# Calculated gap between filled and empty levels, maximum shift of a host atom and outward shift of the neighbours of iodine vacancies

For 11 iodine vacancies, the gap between filled and empty levels, maximum shift of a host atom and outward shift of the neighbours were calculated with PBEsol, using VASP 6.6.1. The results are given in the table below.

```
crystal,crystal structure,defect,gap between filled and empty levels (eV),max. shift of a host atom (Å),mean outward shift of neighbours (Å)
CaMg2I6,–,"I vacancy (next to 3 Mg), sheet, cell of 26 atoms",0.576,0.20,-0.03
Rb2PtI6,Fm-3m,"I vacancy, cell of 35 atoms",0.000,0.19,0.05
CuI,zinc blende,"I vacancy, cell of 31 atoms",0.000,2.40,2.40
CdHgPI,Pmm2,"I vacancy, cell of 31 atoms",0.000,0.30,0.22
LaCI,–,"I vacancy, sheet, cell of 23 atoms",0.000,0.12,0.12
SrLi4Se2I2,P4/mmm,"I vacancy (4-fold site), cell of 35 atoms",0.292,0.11,-0.05
NaAlI4,Pnma,"I vacancy (site 1 of 3), cell of 23 atoms",0.785,0.18,-0.18
CsTlICl,P4mm,"I vacancy, cell of 31 atoms",0.000,0.14,-0.10
RbKIBr,P4/mmm,"I vacancy, cell of 31 atoms",0.153,0.11,-0.06
MgI2,–,"I vacancy, sheet, cell of 35 atoms",0.749,0.14,-0.06
MgScSe2I,I-4m2,"I vacancy, cell of 24 atoms",0.000,0.22,0.22
```

The outward shift of the neighbours ranges from −0.18 Å for the I vacancy in NaAlI4 to 2.40 Å for the I vacancy in CuI. In most cases, a larger gap between filled and empty levels goes together with a smaller outward shift of the neighbours. One exception: the I vacancy in CaMg2I6 has a larger gap between filled and empty levels than the I vacancy in CsTlICl (0.576 eV against 0.000 eV), while the outward shift of the neighbours of the I vacancy in CaMg2I6 is larger (−0.03 Å against −0.10 Å).